Tabulated are calculated electron affinity and mean nearest-neighbour distance (r2SCAN, the unnamed code) for 18 films that contain sulfur.

```json
[
  {"crystal": "SrSnS3(010)", "crystal structure": "Pnma", "film": "7.7 Å", "electron affinity (eV)": 4.189, "mean nearest-neighbour distance (Å)": 2.5085},
  {"crystal": "Cu2SiS3(110)", "crystal structure": "Cmc2_1", "film": "5.4 Å", "electron affinity (eV)": 4.554, "mean nearest-neighbour distance (Å)": 2.1428},
  {"crystal": "MgHgS2(010)", "crystal structure": "Cm", "film": "8.2 Å", "electron affinity (eV)": 4.156, "mean nearest-neighbour distance (Å)": 2.4225},
  {"crystal": "Li3AlGa2Se3S3(010)", "crystal structure": "Cm", "film": "16.5 Å", "electron affinity (eV)": 4.206, "mean nearest-neighbour distance (Å)": 2.4099},
  {"crystal": "KNa2SbS4(001)", "crystal structure": "I-42m", "film": "11.7 Å", "electron affinity (eV)": 3.701, "mean nearest-neighbour distance (Å)": 2.5899},
  {"crystal": "In2S3(11-20)", "crystal structure": "R-3c", "film": "6.6 Å", "electron affinity (eV)": 5.172, "mean nearest-neighbour distance (Å)": 2.5048},
  {"crystal": "In4CdSb4S(11-20)", "crystal structure": "R3m", "film": "6.8 Å", "electron affinity (eV)": 4.268, "mean nearest-neighbour distance (Å)": 2.7244},
  {"crystal": "Cd5TeSeS3(11-20)", "crystal structure": "R3m", "film": "4.2 Å", "electron affinity (eV)": 3.595, "mean nearest-neighbour distance (Å)": 2.5164},
  {"crystal": "Ag2GeTeS2(010)", "crystal structure": "Imm2", "film": "5.9 Å", "electron affinity (eV)": 4.503, "mean nearest-neighbour distance (Å)": 2.3545},
  {"crystal": "Hg3TeS2(11-20)", "crystal structure": "P3m1", "film": "4.4 Å", "electron affinity (eV)": 4.033, "mean nearest-neighbour distance (Å)": 2.5312},
  {"crystal": "Cd4TeS3(11-20)", "crystal structure": "R-3m", "film": "7.8 Å", "electron affinity (eV)": 4.623, "mean nearest-neighbour distance (Å)": 2.5854},
  {"crystal": "SiS2(110)", "crystal structure": "I-42d", "film": "9.7 Å", "electron affinity (eV)": 4.208, "mean nearest-neighbour distance (Å)": 2.0798},
  {"crystal": "Sr2ZnCu2S2O2(100)", "crystal structure": "I4/mmm", "film": "7.9 Å", "electron affinity (eV)": 3.075, "mean nearest-neighbour distance (Å)": 2.2319},
  {"crystal": "Zn2CdHg3Se3S3(10-10)", "crystal structure": "P31m", "film": "12.4 Å", "electron affinity (eV)": 4.603, "mean nearest-neighbour distance (Å)": 2.4184},
  {"crystal": "Cd5SeS4(11-20)", "crystal structure": "R3m", "film": "4.2 Å", "electron affinity (eV)": 3.722, "mean nearest-neighbour distance (Å)": 2.4735},
  {"crystal": "CsCSN(100)", "crystal structure": "Pnma", "film": "8.2 Å", "electron affinity (eV)": 0.926, "mean nearest-neighbour distance (Å)": 1.7930},
  {"crystal": "Na2In3AgS6(010)", "crystal structure": "C2/m", "film": "5.7 Å", "electron affinity (eV)": 3.337, "mean nearest-neighbour distance (Å)": 2.5643},
  {"crystal": "ZnAlPS(11-20)", "crystal structure": "R3m", "film": "13.4 Å", "electron affinity (eV)": 3.885, "mean nearest-neighbour distance (Å)": 2.3014}
]
```

The mean nearest-neighbour distance appears unrelated to the electron affinity within this set.